Computed values of Poisson's ratio, Young's modulus and transverse speed of sound for crystals that contain cobalt

The following table gives calculated values for the Poisson's ratio, Young's modulus and transverse speed of sound of 7 crystals that contain cobalt. All values come from PBEsol calculations performed in the unnamed code.

| crystal | Poisson's ratio | Young's modulus (GPa) | transverse speed of sound (km/s) |
|---|---|---|---|
| CoF2 (rutile) | 0.3711 | 91 | 2.7 |
| FeCoNi4Pt3 (Cm) | 0.3109 | 274 | 2.7 |
| Co2Ni4Pt3 (C2/m) | 0.3082 | 284 | 2.8 |
| MnCo2Sb (Heusler) | 0.3128 | 202 | 2.9 |
| FeCo (CsCl type) | 0.2981 | 264 | 3.4 |
| Co3O4 (Fd-3m) | 0.3439 | 221 | 3.6 |
| V6CoRh (Pm-3) | 0.2874 | 297 | 3.9 |

A higher Poisson's ratio is usually accompanied by a lower Young's modulus in this table. Not every crystal fits. FeCoNi4Pt3 has a higher Poisson's ratio than FeCo (0.3109 against 0.2981), but a higher Young's modulus (274 GPa against 264 GPa). The Young's modulus ranges from 91 GPa for CoF2 to 297 GPa for V6CoRh.